Computed density, mean nearest-neighbour distance and formation energy across crystals that contain niobium

This entry collects 10 crystals that contain niobium. For each one, the density, mean nearest-neighbour distance and formation energy were calculated with PBEsol, and the runs were done in VASP 6.6.1.

| crystal | structure | density (g/cm³) | mean nearest-neighbour distance (Å) | formation energy (eV/atom) |
|---|---|---|---|---|
| LiNbF3 | R-3 | 5.0 | 1.96 | −2.58 |
| Sr2ZrNbO6 | Fm-3m | 5.6 | 2.18 | −3.15 |
| BaNbFe2O6 | R3 | 6.0 | 2.02 | −2.09 |
| NbSnO3 | cubic perovskite | 6.6 | 2.18 | −2.02 |
| Nb5Al2C3 | R-3m | 6.7 | 2.31 | −0.63 |
| TaNb3N4 | P3m1 | 8.3 | 1.97 | −0.92 |
| Nb3Zn | Pmm2 | 8.5 | 2.65 | 0.14 |
| TaNb3C4 | Pmmm | 9.6 | 2.22 | −0.65 |
| Sc2TaNbRu4 | P4/nmm | 10.3 | 2.72 | −0.55 |
| Hf3Nb5N8 | Pmm2 | 10.7 | 2.20 | −1.57 |

Looking down the table, you will see that a higher formation energy mostly comes with a larger mean nearest-neighbour distance, although not in every case. The trend does not hold for Sr2ZrNbO6 compared with TaNb3N4. Although Sr2ZrNbO6 has the larger mean nearest-neighbour distance, 2.18 Å against 1.97 Å, its formation energy of −3.15 eV/atom is lower than the −0.92 eV/atom of TaNb3N4.